Below are 15 crystals that contain aluminium. The columns give their mean nearest-neighbour distance, Debye temperature and longitudinal speed of sound. These values come from PET-OMAD-S calculations in UPET 0.3.1.

| crystal | structure | mean nearest-neighbour distance (Å) | elastic Debye temperature (K) | longitudinal speed of sound (km/s) |
|---|---|---|---|---|
| AlGaBiAs | I2_12_12_1 | 2.54 | 237.75 | 3.9 |
| Al2In2Sb3As | Fmm2 | 2.60 | 235.53 | 4.1 |
| Al2In2SbAs3 | Fmm2 | 2.54 | 264.38 | 4.4 |
| AlGaSbAs | Pm | 2.51 | 293.80 | 4.6 |
| Al3Sb2As | I-4m2 | 2.58 | 298.53 | 4.8 |
| TaNb2Al2W3 | C2 | 2.59 | 349.75 | 5.0 |
| Zr5HfAl2N2 | Amm2 | 2.37 | 424.59 | 5.7 |
| Al4SbAsP2 | Cm | 2.42 | 384.05 | 5.9 |
| AlCuS2 | I-42d | 2.27 | 387.43 | 6.1 |
| TaAl2BiO8 | P2 | 1.91 | 515.00 | 6.3 |
| Al2AsP | I-42d | 2.39 | 423.85 | 6.4 |
| Al5InP6 | P31m | 2.38 | 441.49 | 6.8 |
| Al2AsN | P-4m2 | 2.09 | 504.20 | 7.0 |
| YSc3Al3In2N9 | P31m | 2.15 | 703.42 | 8.1 |
| Al4P3N | Pm-3m | 2.42 | 615.85 | 8.4 |

Al2In2Sb3As has the largest mean nearest-neighbour distance in the table, at 2.60 Å. TaAl2BiO8 has the smallest, at 1.91 Å. The mean nearest-neighbour distance mostly falls as the Debye temperature grows. A few crystals may break this pattern. Compare Al4P3N with AlCuS2. The Debye temperature is higher for Al4P3N, at 615.85 K against 387.43 K. The mean nearest-neighbour distance of Al4P3N, 2.42 Å, is nevertheless larger than that of AlCuS2, 2.27 Å. TaNb2Al2W3 and AlGaBiAs likewise go against the tendency. The Debye temperature of TaNb2Al2W3 (349.75 K) is higher than that of AlGaBiAs (237.75 K). Even so, the mean nearest-neighbour distance of TaNb2Al2W3 (2.59 Å) is larger than that of AlGaBiAs (2.54 Å).